Calculated mean nearest-neighbour distance and density of crystals of space group P3m1

For 10 crystals of space group P3m1 we tabulate the mean nearest-neighbour distance and density. These are computed results, obtained with SCAN using VASP 6.6.1. Unlike the other columns, the mean atomic mass is fixed by the formula and was not computed.

| crystal | mean nearest-neighbour distance (Å) | mean atomic mass (u) | density (g/cm³) |
|---|---|---|---|
| TiSiC2 | 1.913 | 25.0 | 3.568 |
| Al2PN | 2.019 | 24.7 | 2.761 |
| NbVC | 2.087 | 52.0 | 6.946 |
| SiGe | 2.381 | 50.4 | 3.923 |
| Zn2TeS | 2.411 | 72.6 | 5.078 |
| Si3GeSn2 | 2.477 | 65.7 | 4.402 |
| NiCuIr | 2.501 | 104.8 | 14.433 |
| Mg2PBr | 2.559 | 39.9 | 2.908 |
| GeSn | 2.606 | 95.7 | 5.502 |
| GeSn2Pb3 | 2.803 | 155.3 | 7.195 |

- The density ranges from 2.761 g/cm³ for Al2PN up to 14.433 g/cm³ for NiCuIr.
- The mean atomic mass and the density tend to rise together: a higher mean atomic mass mostly goes with a higher density.
- One case running against this is Zn2TeS, whose mean atomic mass (72.6 u) exceeds that of NbVC (52.0 u) while its density (5.078 g/cm³) is lower than that of NbVC (6.946 g/cm³).
- The larger volume per atom of Zn2TeS accounts for its lower density compared with NbVC, despite its heavier atoms. Density equals mean atomic mass over volume per atom, and the volumes are 23.743 Å³ and 12.420 Å³ respectively.